**Bulk modulus and shear modulus of crystals that contain oxygen**

This covers 11 crystals that contain oxygen. For each one the table gives bulk modulus and shear modulus, calculated with MACE-MPA-0 in MACE.

| crystal | bulk modulus (GPa) | shear modulus (GPa) |
|---|---|---|
| MnAsPO6 (P312) | 144.17 | 73 |
| Sr2TiBiO6 (P4/mmm) | 125.74 | 72 |
| YScTa2O8 (P2) | 144.66 | 53 |
| Li2GaInO4 (C2/m) | 97.30 | 55 |
| MgGa2O4 (R3m) | 159.18 | 74 |
| HfMo2SnO8 (P-4m2) | 209.94 | 79 |
| LaAlO3 (cubic perovskite) | 200.42 | 124 |
| Zn4TeSe2O (P-42m) | 61.23 | 19 |
| RbBiO2 (R-3m) | 64.60 | 34 |
| MgCuO2 (Ama2) | 109.65 | 21 |
| CdCu3SiSnO8 (R3m) | 119.41 | 30 |

Crystals with a higher shear modulus mostly have a higher bulk modulus as well. It's a tendency, not a rule. Compare Sr2TiBiO6 with YScTa2O8. Sr2TiBiO6 has a higher shear modulus (72 GPa against 53 GPa). Its bulk modulus, though, is lower: 125.74 GPa against 144.66 GPa. Zn4TeSe2O has the lowest shear modulus here, 19 GPa. At the other end is LaAlO3, with 124 GPa.